**Calculated minimum optical phonon frequency and transverse speed of sound for a set of crystals that contain sodium**

The minimum optical phonon frequency and transverse speed of sound of 13 crystals that contain sodium were determined by SevenNet-l3i5 calculations in SevenNet and are presented below. Values of the mean atomic mass follow from the formula of each crystal and are not calculation results.

```
crystal      structure  min. optical phonon at Γ (cm⁻¹)  transverse speed of sound (km/s)  mean atomic mass (u)
NaLiY2Te4           Cm                            37.91                               1.7                  89.8
NaAuO           P4/mmm                            92.88                               1.8                  78.7
NaHf2BiO6        Fm-3m                          -266.80                               3.0                  68.5
NaTaP2            R-3m                           129.97                               2.2                  66.5
NaLaHf2O6       P4/mmm                           -84.08                               3.3                  61.5
Na2PbO2         I4/mmm                          -101.29                               1.8                  57.0
BaNaZrTaO6       F-43m                           -27.04                               3.6                  52.8
NaScPd6O8         Pm-3                            88.36                               2.1                  52.2
NaYSn2O6        P4/mmm                          -123.84                               3.7                  44.5
Na2TaSbO6          R-3                            73.82                               3.5                  44.5
NaNb2AgO6           R3                            62.27                               2.1                  41.3
Na2HIO            Pnma                            23.50                               1.4                  38.0
Na3Sc3Ga2N6        P-6                            93.97                               3.4                  30.5
```

The highest minimum optical phonon frequency in the table, 129.97 cm⁻¹, belongs to NaTaP2, and the lowest, -266.80 cm⁻¹, to NaHf2BiO6. No consistent trend connects the minimum optical phonon frequency with the transverse speed of sound in the present data. Negative entries in the table of phonon frequencies correspond to imaginary frequencies. Their presence shows that the structure, as given, is unstable. It should be borne in mind that such calculations do not indicate whether every crystal listed can be made. Some are known only on paper.